Here are 7 films that contain rhodium together with their density of states near the Fermi level and surface energy. These values are calculated, not measured: the method is LDA, and the program is VASP 6.6.1.

```
crystal       crystal structure    film  DOS within 0.2 eV of the Fermi level (states/eV per atom)  surface energy (J/m²)
MnRhP4(110)                P2/m   9.7 Å                                                        0.5                   1.68
RhPb(10-11)              P6/mmm   4.3 Å                                                        0.7                   1.20
CoRh(100)                  Pmmn   6.5 Å                                                        1.7                   3.05
RhRu2(001)                 C2/c  10.6 Å                                                        1.2                   3.04
MnRh(110)             CsCl type  12.5 Å                                                        1.1                   2.43
Al4CuRh(100)               I422  11.9 Å                                                        0.4                   1.81
RhSn(001)                 P2_13  10.2 Å                                                        0.5                   1.30
```

As a rule, surface energy and density of states near the Fermi level move together in this table. A higher surface energy tends to come with a higher density of states near the Fermi level, though not in every case. A departure from this is found for Al4CuRh(100) and RhPb(10-11). Although the surface energy of Al4CuRh(100) is higher (1.81 J/m² versus 1.20 J/m²), its density of states near the Fermi level is lower (0.4 states/eV per atom versus 0.7 states/eV per atom). If we sort by surface energy, CoRh(100) comes out on top with 3.05 J/m² and RhPb(10-11) ends up last with 1.20 J/m².